### Volume per atom, density and maximum zone-centre phonon frequency without LO shift for crystals that contain arsenic

This table holds calculated volume per atom, density and maximum zone-centre phonon frequency without LO shift for 16 crystals that contain arsenic. The calculations used MACE-MPA-0 as implemented in MACE 0.3.16. Unlike the other columns, the mean atomic mass follows directly from the formula.

| crystal | structure | mean atomic mass (u) | volume per atom (Å³) | density (g/cm³) | max. phonon at Γ, no LO shift (cm⁻¹) |
|---|---|---|---|---|---|
| Al3In2As4P | Cm | 64 | 25.0 | 4.3 | 404.2 |
| GaIn3SbAs3 | Pmm2 | 95 | 29.7 | 5.3 | 215.4 |
| ErAs | rock salt | 121 | 24.0 | 8.4 | 154.4 |
| Al2Ga4As5P | P3m1 | 62 | 23.2 | 4.4 | 346.2 |
| Ba2PbAs2 | Cmc2_1 | 126 | 35.1 | 6.0 | 144.0 |
| Ga2AgAsSe2 | I-4m2 | 80 | 25.3 | 5.3 | 242.2 |
| OsAs2 | Pnnm | 113 | 17.2 | 11.0 | 296.9 |
| NiAs | NiAs type | 67 | 14.6 | 7.6 | 276.2 |
| ScBAs2 | Cm | 51 | 17.5 | 4.9 | 810.0 |
| Zr5As3C2 | R-3m | 70 | 17.2 | 6.8 | 504.8 |
| TmAs | rock salt | 122 | 23.8 | 8.5 | 156.9 |
| Ga6AsP5 | C2 | 54 | 21.3 | 4.2 | 358.1 |
| GaIn5As5N | P3m1 | 86 | 26.7 | 5.4 | 514.8 |
| NaAlHg2As2 | Ibam | 100 | 26.0 | 6.4 | 309.8 |
| TaSi2AsO8 | I-4m2 | 37 | 10.9 | 5.6 | 941.8 |
| BaBe2As2 | I4/mmm | 61 | 20.4 | 5.0 | 544.4 |

In most cases, the mean atomic mass is higher where the density is higher. TaSi2AsO8 runs against this: its density is higher than that of Al3In2As4P (5.6 g/cm³ against 4.3 g/cm³), yet its mean atomic mass is lower (37 u against 64 u).

Al3In2As4P has heavier atoms than TaSi2AsO8 and is still less dense. Its volume per atom is 25.0 Å³, that of TaSi2AsO8 10.9 Å³, and this settles it. The same holds for NiAs against GaIn3SbAs3: density 7.6 g/cm³ against 5.3 g/cm³, hence higher for NiAs, while the mean atomic mass of NiAs (67 u) is lower than the 95 u of GaIn3SbAs3. Volume per atom 29.7 Å³ for GaIn3SbAs3, 14.6 Å³ for NiAs. This difference accounts for the lower density of GaIn3SbAs3, whose atoms are heavier. Of the listed crystals, 3 contain phosphorus. Their mean density is 4.3 g/cm³, against 6.6 g/cm³ for the remainder.